Computed net spin moment per atom, density of states near the Fermi level and surface energy for a set of films with (10-10) faces

The table lists the net spin moment per atom, density of states near the Fermi level and surface energy of 6 films with (10-10) faces. We calculate all values with PBE in Quantum ESPRESSO.

| crystal | crystal structure | film | net moment per atom (μB) | DOS within 0.2 eV of the Fermi level (states/eV per atom) | surface energy (J/m²) |
|---|---|---|---|---|---|
| AlCo(10-10) | R-3m | 4.7 Å | 0.455 | 0.7 | 1.5 |
| NiPd(10-10) | R-3m | 6.2 Å | 0.544 | 1.6 | 1.6 |
| FeNi(10-10) | R-3m | 5.8 Å | 1.778 | 1.1 | 2.2 |
| Ni(10-10) | hcp | 8.6 Å | 0.693 | 1.9 | 2.0 |
| Co2Pd(10-10) | CdI2 type | 11.4 Å | 1.309 | 1.1 | 1.9 |
| MnZnTe2(10-10) | P-3m1 | 14.2 Å | 1.206 | 0.4 | 0.2 |

The density of states near the Fermi level and the surface energy follow a common trend: where the density of states near the Fermi level is higher, the surface energy is usually higher too. One exception is NiPd(10-10): its density of states near the Fermi level is higher than that of FeNi(10-10) (1.6 states/eV per atom against 1.1 states/eV per atom), yet its surface energy is lower (1.6 J/m² against 2.2 J/m²).